## Calculated ionisation energy, electron affinity and band gap for films that contain indium

Here we have 19 films that contain indium, and for each one the table lists the ionisation energy, electron affinity and band gap, which we calculated with PBEsol in GPAW. We took the structures as relaxed with r2SCAN and then ran the calculations on them.

| crystal | crystal structure | film | ionisation energy (eV) | electron affinity (eV) | band gap (eV) |
|---|---|---|---|---|---|
| InSb(110) | zinc blende | 6.9 Å | 4.5 | 4.275 | 0.268 |
| AlIn2Sb3(010) | Imm2 | 6.8 Å | 4.6 | 4.361 | 0.281 |
| GaInSbP(11-20) | P3m1 | 6.3 Å | 4.9 | 4.543 | 0.321 |
| Ga3In2As5(010) | Cm | 6.2 Å | 5.0 | 4.598 | 0.359 |
| Ga3InSb2As2(11-20) | P3m1 | 6.4 Å | 4.9 | 4.451 | 0.458 |
| GaIn2SbAs2(010) | Imm2 | 12.9 Å | 4.5 | 3.950 | 0.563 |
| AlGaInP3(010) | Cm | 5.9 Å | 5.4 | 4.835 | 0.599 |
| AlIn2As3(010) | Imm2 | 18.9 Å | 4.9 | 4.152 | 0.711 |
| In2SbAs(11-20) | R3m | 8.9 Å | 4.7 | 3.876 | 0.786 |
| InAlN2(11-20) | P3m1 | 8.3 Å | 5.3 | 4.474 | 0.825 |
| InTlS2(100) | I4/mcm | 11.6 Å | 5.8 | 4.828 | 0.984 |
| GaInAs2(11-20) | P3m1 | 8.3 Å | 5.1 | 3.808 | 1.281 |
| ZnIn2Se4(101) | I-42m | 5.1 Å | 6.1 | 4.728 | 1.361 |
| Ga2In2SbAs3(010) | Cm | 4.2 Å | 5.1 | 3.540 | 1.514 |
| InHO2(100) | Pmn2_1 | 10.0 Å | 6.5 | 4.846 | 1.647 |
| InCl(001) | Cmcm | 11.3 Å | 5.1 | 3.394 | 1.717 |
| GaInTeS2(010) | Imm2 | 7.5 Å | 5.0 | 3.100 | 1.891 |
| AlInAsP(100) | Pmn2_1 | 4.1 Å | 5.5 | 3.625 | 1.907 |
| GaIn3P4(010) | Cm | 4.1 Å | 5.5 | 3.573 | 1.971 |

A crystal with a larger band gap here usually also has a higher ionisation energy, though it isn't a strict rule. If you compare GaInTeS2(010) with InTlS2(100), it goes against the trend. GaInTeS2(010) has the larger band gap (1.891 eV against 0.984 eV), and still its ionisation energy (5.0 eV) is lower than that of InTlS2(100) (5.8 eV). Another case of the same kind is In2SbAs(11-20) next to Ga3In2As5(010). Here In2SbAs(11-20) sits at 0.786 eV in band gap and Ga3In2As5(010) at 0.359 eV, so In2SbAs(11-20) is the one whose band gap is larger. Even so, In2SbAs(11-20) has an ionisation energy of 4.7 eV, which is lower than the 5.0 eV of Ga3In2As5(010). Take the 7 crystals that contain antimony. Their mean ionisation energy is 4.7 eV. For the remaining crystals it's 5.4 eV.